# Results for point defects in crystals that contain copper: maximum gap near the Fermi level, distance to the site's neighbours and change in volume per atom

Scope: 10 point defects in crystals that contain copper. Quantities: maximum gap near the Fermi level, distance to the site's neighbours and change in volume per atom. All were calculated with r2SCAN in the unnamed plane-wave code.

\begin{tabular}{lrrrrr}
\hline
crystal & crystal structure & defect & max. gap near the Fermi level (eV) & mean distance to neighbours (Å) & change in volume (\%) \\
\hline
CdCu2SnSe4 & I-42m & Ge-doped, cell of 32 atoms & 0.334 & 2.426 & -1.49 \\
Na2Cu2TeO6 & C2/m & N-doped, cell of 44 atoms & 0.695 & 1.928 & 0.37 \\
CuSbS2 & Pnma & Cr-doped, cell of 32 atoms & 0.294 & 2.403 & 1.05 \\
Cu2SiS3 & Cmc2\_1 & Se-doped, cell of 36 atoms & 1.496 & 2.361 & 0.95 \\
ZnCu2SiSe4 & I-4 & In-doped, cell of 32 atoms & 0.791 & 2.704 & 2.84 \\
BaYCuS3 & Cmcm & Ag-doped, cell of 36 atoms & 1.470 & 2.526 & 0.95 \\
Cu2ZnSnSe4 & I-42m & In-doped, cell of 40 atoms & 0.247 & 2.614 & 3.13 \\
Cu2HgSiTe4 & I-42m & Bi-doped, cell of 40 atoms & 0.356 & 3.041 & 1.53 \\
AlCuSe2 & I-42d & Br-doped, cell of 32 atoms & 0.911 & 3.155 & 1.84 \\
GaCuTe2 & I-42d & Zn-doped, cell of 40 atoms & 0.634 & 2.652 & 1.60 \\
\hline
\end{tabular}

The change in volume per atom of In-doped Cu2ZnSnSe4 is the largest in the set (3.13 %). The change in volume per atom of Ge-doped CdCu2SnSe4 is the smallest (−1.49 %). Sorting by change in volume per atom roughly sorts by distance to the site's neighbours too. A larger change in volume per atom mostly means a larger distance to the site's neighbours. In-doped Cu2ZnSnSe4 and Bi-doped Cu2HgSiTe4 do not fit. With 3.13 % against 1.53 %, In-doped Cu2ZnSnSe4 has the larger change in volume per atom. Its distance to the site's neighbours, 2.614 Å, is nonetheless smaller than that of Bi-doped Cu2HgSiTe4, 3.041 Å.